## Calculated work function, density of states near the Fermi level and maximum atomic spin moment across films that contain nickel

The values of work function, density of states near the Fermi level and maximum atomic spin moment in the table come from PBEsol calculations in GPAW 26.7.0 on 14 films that contain nickel.

| crystal | crystal structure | film | work function (eV) | DOS within 0.2 eV of the Fermi level (states/eV per atom) | max. spin moment of an atom (μB) |
|---|---|---|---|---|---|
| FeNiB2(010) | Pmc2_1 | 3.9 Å | 5.3 | 0.53 | 1.8 |
| Fe3NiP2(100) | Pmn2_1 | 3.5 Å | 4.7 | 0.88 | 2.1 |
| FeNi3B2(110) | Fmm2 | 5.4 Å | 4.7 | 0.90 | 2.4 |
| Fe2Ni(10-11) | CdI2 type | 5.9 Å | 5.0 | 1.12 | 2.8 |
| Co3Ni2(001) | C2/m | 7.7 Å | 4.6 | 1.31 | 1.8 |
| CoNiPd(110) | I4mm | 5.5 Å | 5.0 | 1.37 | 2.0 |
| CoNiPt(11-20) | P3m1 | 3.9 Å | 4.9 | 1.38 | 2.0 |
| NiCu(110) | P4/nmm | 3.5 Å | 5.0 | 1.39 | 0.6 |
| CoNiPd2(110) | Pmmm | 8.5 Å | 5.1 | 1.41 | 2.0 |
| CoNi(001) | Fd-3m | 5.2 Å | 5.0 | 1.46 | 1.9 |
| NiPt(110) | P4/mmm | 11.4 Å | 5.4 | 1.52 | 0.8 |
| Ni2Pd(010) | Immm | 5.3 Å | 4.9 | 1.59 | 0.8 |
| Ni3Pd(010) | P2_1/m | 3.6 Å | 5.1 | 1.63 | 0.8 |
| NiAg(110) | CsCl type | 4.2 Å | 4.8 | 1.67 | 0.5 |

Of all entries, Fe2Ni(10-11) has the largest maximum atomic spin moment, at 2.8 μB, and NiAg(110) has the smallest, at 0.5 μB. Crystals with a larger maximum atomic spin moment mostly have a lower density of states near the Fermi level. One exception involves CoNiPd(110) and FeNiB2(010). The maximum atomic spin moment of CoNiPd(110) is larger (2.0 μB against 1.8 μB), but its density of states near the Fermi level is higher (1.37 states/eV per atom against 0.53 states/eV per atom). Splitting the table, we find a mean maximum atomic spin moment of 2.3 μB for the 4 crystals that contain iron and of 1.3 μB for all others.